**Data set of crystals of space group R3m: density of states near the Fermi level and Fermi velocity**

This table lists the density of states near the Fermi level and Fermi velocity of 20 crystals of space group R3m. All values were calculated with PBE in SIESTA. The crystal structures were relaxed beforehand with a different method, PBEsol.

| crystal | DOS within 0.2 eV of the Fermi level (states/eV per atom) | mean Fermi velocity (×10⁵ m/s) |
|---|---|---|
| TaSiC2 | 0.38 | 3.8 |
| TiBeTeC | 0.64 | 3.4 |
| GeSn2C | 0.18 | 4.4 |
| TiTaCN | 0.33 | 6.9 |
| HfVCN | 0.44 | 4.1 |
| ZnRuP2 | 0.70 | 3.9 |
| CdFeTeSe | 1.16 | 1.2 |
| ZrHfCN | 0.24 | 8.6 |
| TaNbCN | 0.29 | 7.9 |
| MnCuTeSe | 0.25 | 7.3 |
| HfTaCN | 0.29 | 8.0 |
| CrCdSe2 | 0.51 | 3.1 |
| VSiC2 | 0.51 | 2.7 |
| CdNiTeSe | 1.03 | 3.6 |
| TiMoGe | 0.86 | 1.9 |
| TiTaC | 0.67 | 3.6 |
| HfTiCN | 0.29 | 6.8 |
| TiMoC | 0.72 | 2.6 |
| CuRuTeSe | 0.50 | 4.1 |
| ZrTaCN | 0.29 | 7.8 |

As a rule, the density of states near the Fermi level is lower where the Fermi velocity is higher. This is a tendency, not a strict law. Compare TaNbCN with GeSn2C. Although TaNbCN has the higher Fermi velocity (7.9 ×10⁵ m/s, against 4.4 ×10⁵ m/s), its density of states near the Fermi level of 0.29 states/eV per atom is higher than the 0.18 states/eV per atom of GeSn2C.

CdFeTeSe has the highest density of states near the Fermi level in the table, at 1.16 states/eV per atom. The lowest density of states near the Fermi level belongs to GeSn2C, at 0.18 states/eV per atom. On average, the density of states near the Fermi level is 0.90 states/eV per atom for the 3 crystals that contain cadmium, and 0.45 states/eV per atom for the rest.